Crystals of space group Fm-3m: computed elastic constant C11, Debye temperature and Young's modulus

Using the unnamed code at the PBEsol level, we obtain the elastic constant C11, Debye temperature and Young's modulus of 10 crystals of space group Fm-3m, listed in the table.

\begin{tabular}{lrrr}
\hline
crystal & C11 (GPa) & elastic Debye temperature (K) & Young's modulus (GPa) \\
\hline
Cs2SeBr6 & 18 & 124.51 & 16.77 \\
Cs2WCl6 & 19 & 131.27 & 15.95 \\
Rb2SeBr6 & 21 & 136.61 & 18.39 \\
CuAg7 & 152 & 262.55 & 111.76 \\
AgPt7 & 347 & 273.23 & 223.44 \\
Cu7Au & 211 & 334.74 & 156.16 \\
Ca6SnBiN2 & 114 & 370.59 & 106.58 \\
Ca6SiGeN2 & 111 & 450.79 & 101.16 \\
Mg2Sc6O & 102 & 455.07 & 106.06 \\
Ca2LiReO6 & 181 & 488.07 & 151.68 \\
\hline
\end{tabular}

Crystals with a higher elastic constant C11 mostly have a higher Young's modulus as well. A case that does not fit is the comparison of Cs2WCl6 (elastic constant C11 19 GPa, Young's modulus 15.95 GPa) with Cs2SeBr6 (elastic constant C11 18 GPa, Young's modulus 16.77 GPa), where the higher elastic constant C11 is accompanied by a lower Young's modulus. Among the crystals, AgPt7 reaches the highest Young's modulus with 223.44 GPa, while Cs2WCl6 shows the lowest Young's modulus with 15.95 GPa.